Calculated density and lattice parameter c of crystals of space group I-4m2 that contain chlorine

Below are calculated values of the density and lattice parameter c for 10 crystals of space group I-4m2 that contain chlorine. The method is PBE, and the program is VASP 6.6.1.

| crystal | density (g/cm³) | c (Å) |
|---|---|---|
| CsKNClO8 | 2.754 | 14.346 |
| CdNiPCl | 4.959 | 13.330 |
| MgCuAsCl | 4.044 | 12.807 |
| ZnNiPCl | 4.635 | 12.739 |
| MgCuPCl | 3.404 | 12.357 |
| MgCoPCl | 3.430 | 12.106 |
| CaNiPCl | 3.346 | 11.208 |
| CsRbSnBr4Cl2 | 3.666 | 10.961 |
| CsRbSnBr2Cl4 | 3.387 | 10.659 |
| MgCuNCl | 4.099 | 10.258 |

The lattice parameter c of CsKNClO8 is 14.346 Å, the largest in the table. The lattice parameter c of MgCuNCl is 10.258 Å, the smallest. In this table, the density and the lattice parameter c show no clear relation. Along MgCuNCl 10.258 Å, MgCuPCl 12.357 Å, MgCuAsCl 12.807 Å, one element is replaced by the next one down its group. Each step raises the lattice parameter c.